# Calculated mean nearest-neighbour distance, density and band gap of crystals that contain sulfur

The following table contains calculated values of the mean nearest-neighbour distance, density and band gap for 10 crystals that contain sulfur. The calculations were carried out in GPAW with PBEsol. The mean atomic mass is included for reference. It is obtained from the formula, not from the calculations. With PBEsol, calculated band gaps usually fall below the measured values. Some of the crystals considered here exist only on paper, and calculations of this kind give no indication of whether all of them can be made.

\begin{tabular}{lrrrrr}
\hline
crystal & structure & mean nearest-neighbour distance (Å) & density (g/cm³) & band gap (eV) & mean atomic mass (u) \\
\hline
Sn2SeS & R-3m & 2.8977 & 5.823 & 0.000 & 87.11 \\
AgS & I4\_1/acd & 2.4361 & 6.278 & 0.000 & 69.97 \\
ZrHfS4 & I-4m2 & 2.5128 & 4.827 & 0.222 & 66.33 \\
Mg3Zn3Se5S & P3m1 & 2.4571 & 4.078 & 1.703 & 58.00 \\
NaSr2TaS6 & Fm-3m & 2.6137 & 4.037 & 0.000 & 57.15 \\
ScTaGe2S6 & Fm-3m & 2.5766 & 4.253 & 0.000 & 56.35 \\
Be3HgSe2S2 & Pmm2 & 2.2107 & 5.172 & 1.477 & 56.21 \\
GeS2 & P3\_221 & 2.2415 & 3.363 & 1.657 & 45.58 \\
VMnCS & P3m1 & 2.1406 & 5.928 & 0.000 & 37.49 \\
Mg5ZnS6 & P31m & 2.3941 & 2.389 & 3.089 & 31.61 \\
\hline
\end{tabular}

The mean nearest-neighbour distance ranges from 2.1406 Å for VMnCS to 2.8977 Å for Sn2SeS. A larger mean nearest-neighbour distance tends to go with a higher mean atomic mass in this table. NaSr2TaS6 and AgS run against this tendency. Although NaSr2TaS6 has the larger mean nearest-neighbour distance (2.6137 Å, compared with 2.4361 Å for AgS), its mean atomic mass of 57.15 u is lower than the 69.97 u of AgS.